**Table of density of states near the Fermi level, bulk modulus and transverse speed of sound for crystals of space group Imm2**

The table lists the density of states near the Fermi level, bulk modulus and transverse speed of sound of 16 crystals of space group Imm2. All values were calculated with PBEsol in the unnamed code.

| crystal | DOS within 0.2 eV of the Fermi level (states/eV per atom) | bulk modulus (GPa) | transverse speed of sound (km/s) |
|---|---|---|---|
| ZrTiNbN3 | 0.4 | 292.6 | 4.74 |
| Nb2AsP | 0.2 | 189.5 | 3.81 |
| In2AuSb3 | 0.4 | 47.0 | 0.97 |
| ZrAu7Pt | 0.6 | 174.0 | 1.12 |
| TiTaSiC3 | 0.3 | 280.3 | 4.61 |
| HfTaVC3 | 0.4 | 296.0 | 4.25 |
| Ti2NbMoN2 | 0.9 | 193.1 | 3.24 |
| TiTaNbC3 | 0.3 | 311.2 | 4.85 |
| TiWO4 | 0.3 | 87.8 | 2.52 |
| GeSn2Pb2 | 0.2 | 38.3 | 1.51 |
| ZrTiVN3 | 0.6 | 283.4 | 4.80 |
| Ti2RuMoN2 | 0.4 | 259.5 | 4.02 |
| VWN2 | 0.5 | 385.7 | 4.61 |
| In2BSb3 | 0.1 | 54.3 | 2.18 |
| Cu2SiTe3 | 0.1 | 61.8 | 2.10 |
| AlGa2AsN2 | 0.1 | 128.5 | 3.66 |

In most cases, a higher transverse speed of sound goes with a higher bulk modulus. There may be exceptions. Compare In2BSb3 with ZrAu7Pt. The transverse speed of sound is higher for In2BSb3 (2.18 km/s) than for ZrAu7Pt (1.12 km/s). But the bulk modulus of In2BSb3 (54.3 GPa) is lower than that of ZrAu7Pt (174.0 GPa). The 3 crystals that contain vanadium have a mean bulk modulus of 321.7 GPa. For the rest, the mean is 162.9 GPa.